Calculated work function and density of states near the Fermi level for films with (101) faces

We calculated the work function and density of states near the Fermi level of 6 films with (101) faces with LDA, using GPAW 26.7.0, and collect the values below. All crystals entered the calculations in structures previously relaxed with PBE.

| crystal | crystal structure | film | work function (eV) | DOS within 0.2 eV of the Fermi level (states/eV per atom) |
|---|---|---|---|---|
| LaMn2Ge2(101) | I4/mmm | 11.4 Å | 4.696 | 0.82 |
| Al2Cu(101) | I4/mcm | 3.8 Å | 4.637 | 0.51 |
| TiH2(101) | – | 8 Å, H at the surface | 4.438 | 0.58 |
| Ti3H4F2(101) | – | 8 Å, F at the surface | 4.419 | 0.57 |
| ZnIn2(101) | I4/mcm | 8.6 Å | 4.224 | 0.48 |
| Ti3H4Cl2(101) | – | 8 Å, Cl at the surface | 4.132 | 0.43 |

LaMn2Ge2(101) reaches the largest work function in the table (4.696 eV), while Ti3H4Cl2(101) has the smallest (4.132 eV). The work function and the density of states near the Fermi level tend to move together. Where the work function is larger, the density of states near the Fermi level is mostly higher too. An exception appears between Al2Cu(101) (work function 4.637 eV, density of states near the Fermi level 0.51 states/eV per atom) and TiH2(101) (work function 4.438 eV, density of states near the Fermi level 0.58 states/eV per atom). The work function is larger for Al2Cu(101), but its density of states near the Fermi level is lower. Among the 3 crystals that contain titanium, the work function averages 4.330 eV. Outside this group the average is 4.519 eV.